# The band gap and effective hole mass of single layers

Calculations with GLLB-SC in GPAW yield the band gap and effective hole mass of the 9 single layers in the table. Structural relaxation had been carried out separately, with LDA.

```
crystal,band gap (eV),hole mass (mₑ)
GaIn3Se3S,2.6,2.704
Ga4N3Cl3,4.5,2.414
TiPbBr6,2.4,1.205
PtSnS4,2.1,0.509
PtSnSe4,1.5,0.464
Pt2Sn2Se5S3,1.4,0.412
Ba2GeSnTe4,0.7,0.331
Ba2GeSnSe4,0.8,0.258
SnSe,1.2,0.089
```

On the whole, the effective hole mass rises with the band gap, though not in every case. A counterexample is SnSe, whose band gap of 1.2 eV is larger than the 0.7 eV of Ba2GeSnTe4, while its effective hole mass, 0.089 mₑ, is smaller than the 0.331 mₑ found for Ba2GeSnTe4. In the table, the largest band gap belongs to Ga4N3Cl3 (4.5 eV) and the smallest band gap to Ba2GeSnTe4 (0.7 eV).